Crystals that contain nitrogen: density, maximum zone-centre phonon frequency without LO shift and Young's modulus

This covers 18 crystals that contain nitrogen. The density, maximum zone-centre phonon frequency without LO shift and Young's modulus in the table were all obtained from PET-OMat-S calculations in UPET 0.3.1.

```
crystal           density (g/cm³)  max. phonon at Γ, no LO shift (cm⁻¹)  Young's modulus (GPa)
Sc6Al2CN (Fm-3m)            3.262                                   528                 199.01
HfTiN2 (P4/mmm)             9.797                                   533                 357.96
NbRuN2 (P2/m)               8.873                                   538                 243.05
YIn5N6 (C2/m)               7.741                                   538                 223.16
TaCrMo4N6 (P3m1)            9.730                                   544                 478.98
NbN (I4_1md)                7.981                                   556                 501.44
ScInN2 (Pm)                 6.346                                   583                 254.24
Sc2GaIn3N6 (Cm)             6.726                                   589                 227.95
AlGa4P3N2 (R3m)             4.223                                   597                 136.84
YAlN2 (P4/mmm)              4.889                                   609                 322.06
Sc5In2N7 (I-4m2)            4.351                                   639                 122.53
YSc2Ga2N5 (R-3m)            5.630                                   639                 178.93
AlGa2As2N (Cm)              4.851                                   646                 124.56
Hf2CrN3 (I4/mmm)           11.393                                   670                 331.01
Zn2GeSnN4 (Pc)              6.116                                   683                 195.31
Ta2VCN2 (Amm2)             11.232                                   724                 401.04
AlB3P2N2 (P3m1)             3.076                                   919                 246.56
ZnCN2 (R-3m)                3.967                                  2055                  85.67
```

There is a general tendency for the density to be higher where the Young's modulus is higher, with some exceptions. AlB3P2N2 and YSc2Ga2N5 go against it. The Young's modulus of AlB3P2N2 is higher than that of YSc2Ga2N5 (246.56 GPa and 178.93 GPa), but the density of AlB3P2N2 is lower: 3.076 g/cm³ compared with 5.630 g/cm³. YAlN2 also goes against the trend when compared with YIn5N6. Its Young's modulus is higher at 322.06 GPa against 223.16 GPa, while its density is lower at 4.889 g/cm³ against 7.741 g/cm³. The density ranges from 3.076 g/cm³ for AlB3P2N2 up to 11.393 g/cm³ for Hf2CrN3.